Below are calculated band gaps for 16 crystals of space group R3m that contain oxygen. The method throughout is r2SCAN, and the code is GPAW 26.7.0. The crystal structures were relaxed beforehand with PBEsol, not with the method used for these values. The mean atomic mass column is taken from the formula, not from any of the runs.

```
crystal    mean atomic mass (u)  band gap (eV)
CaHfO2F2                   48.1            5.1
KNbO3                      36.0            2.6
ScGaO3                     32.5            2.6
KBrO3                      33.4            3.9
Al2CO                      20.5            0.0
Al2O3                      20.4            5.0
BaSrZr2O6                  50.3            3.9
MgSO                       24.1            0.0
AlCuO2                     30.6            0.0
Tl3SbO3                   111.8            1.5
HfTiPb2O6                  73.7            2.9
Mg2SeSO2                   31.9            0.0
LiAlO2                     16.5            2.8
Si3GeO8                    23.7            5.5
InGaZnO4                   44.8            1.7
AlGaO3                     28.9            3.7
```

Knowing the mean atomic mass of a crystal here does not tell you much about its band gap. For MgSO the mean atomic mass is 24.1 u and the band gap is 0.0 eV. For Si3GeO8 the mean atomic mass is almost the same, 23.7 u, but the band gap is 5.5 eV.